This table covers 9 crystals of two elements and gives c-axis lattice thermal conductivity at 300 K and density for each. The values come from PET-OMat-S calculations run in UPET 0.3.1.

```
crystal          c-axis lattice thermal conductivity at 300 K (W/(m K))  density (g/cm³)
Mg3Sb2 (P-3m1)                                                     1.19             3.96
Mg3P2 (P-3m1)                                                      2.44             2.28
TiO2 (I4_1/amd)                                                    4.32             3.77
SiO2 (I-42d)                                                      11.83             2.13
MgF2 (rutile)                                                     23.91             3.04
Si7Ge (I-42m)                                                     50.55             2.69
Si3Ge (P3m1)                                                      50.56             3.08
GaN (P4_2/mnm)                                                   156.00             5.65
SiC (wurtzite)                                                   351.53             3.17
```

Here the c-axis lattice thermal conductivity at 300 K of a crystal does not help to predict its density. The c-axis lattice thermal conductivity at 300 K ranges from 1.19 W/(m K) for Mg3Sb2 to 351.53 W/(m K) for SiC.